Crystals with the zinc-blende structure: density of states near the Fermi level, lattice parameter a, band gap and elastic constant C11

CP2K calculations with LDA supplied the density of states near the Fermi level, lattice parameter a, band gap and elastic constant C11 of the 7 crystals with the zinc-blende structure tabulated below.

```
crystal  DOS within 0.2 eV of the Fermi level (states/eV per atom)   a (Å)  band gap (eV)  C11 (GPa)
GaBi                                                          0.08  6.2552            0.0       68.9
CuSe                                                          0.75  5.3802            0.0       94.5
GeSn                                                          0.02  6.0188            0.0       91.6
CuO                                                           1.08  4.4259            0.0      181.1
InGe                                                          0.64  6.0532            0.0       46.0
GaGe                                                          0.55  5.6347            0.0       60.4
NiSe                                                          0.94  5.1996            0.0      126.1
```

A higher elastic constant C11 goes, on the whole, with a smaller lattice parameter a. GaBi runs against this tendency: its elastic constant C11 of 68.9 GPa is higher than that of InGe (46.0 GPa), yet its lattice parameter a, 6.2552 Å, is larger than the 6.0532 Å of InGe. Averaged over the 3 crystals that contain germanium, the elastic constant C11 is 66.0 GPa, against 117.7 GPa for the rest.